The following values of density of states near the Fermi level, substitution energy and distance to the site's neighbours were obtained from PBEsol calculations in the unnamed code for 8 iodine-doped crystals.

| crystal | crystal structure | defect | DOS within 0.4 eV of the Fermi level (states/eV per atom) | substitution energy (eV) | mean distance to neighbours (Å) |
|---|---|---|---|---|---|
| CdSe | rock salt | I-doped, cell of 32 atoms | 0.087 | −0.239 | 2.9895 |
| ZrHfTaSe6 | – | I-doped, sheet, cell of 27 atoms | 0.302 | −0.028 | 2.9761 |
| Cu3AsSe4 | I-42m | I-doped, cell of 32 atoms | 0.436 | 0.187 | 2.7077 |
| CuRh2Se4 | spinel | I-doped, cell of 28 atoms | 0.420 | 0.338 | 2.6276 |
| Hf5Te4 | I4/m | I-doped, cell of 27 atoms | 0.528 | 0.767 | 2.9516 |
| Cu3AsS4 | Pmn2_1 | I-doped, cell of 32 atoms | 0.401 | 0.826 | 2.6949 |
| TiSe | NiAs type | I-doped, cell of 36 atoms | 0.636 | 2.102 | 2.7237 |
| V5S4 | I4/m | I-doped, cell of 27 atoms | 0.669 | 3.048 | 2.6510 |

- The substitution energy ranges from −0.239 eV for I-doped CdSe to 3.048 eV for I-doped V5S4.
- As a general tendency, the substitution energy is higher where the density of states near the Fermi level is higher.
- An exception is found in I-doped Cu3AsSe4 and I-doped Cu3AsS4: although the density of states near the Fermi level of I-doped Cu3AsSe4 is higher (0.436 states/eV per atom against 0.401 states/eV per atom), its substitution energy is lower than that of I-doped Cu3AsS4 (0.187 eV against 0.826 eV).
- The 5 crystals that contain selenium have a mean substitution energy of 0.472 eV, while the others have a mean of 1.547 eV.

All defects considered are neutral. Their energies are given for atoms exchanged with the pure elements.